## Calculated shortest interatomic distance and density of crystals with the bcc structure

Below are the shortest interatomic distance and density of 10 crystals with the bcc structure. All values were calculated with PBE in the unnamed plane-wave code.

| crystal | shortest distance (Å) | density (g/cm³) |
|---|---|---|
| B | 2.00 | 2.9 |
| Fe | 2.45 | 8.2 |
| V | 2.60 | 6.3 |
| Mo | 2.74 | 10.1 |
| W | 2.76 | 18.9 |
| Nb | 2.87 | 8.5 |
| Ta | 2.88 | 16.4 |
| Li | 2.98 | 0.6 |
| Na | 3.64 | 1.0 |
| Ba | 4.35 | 3.6 |

The values showed no evident connection between shortest interatomic distance and density. Of all entries, the shortest interatomic distance was largest for Ba (4.35 Å) and smallest for B (2.00 Å).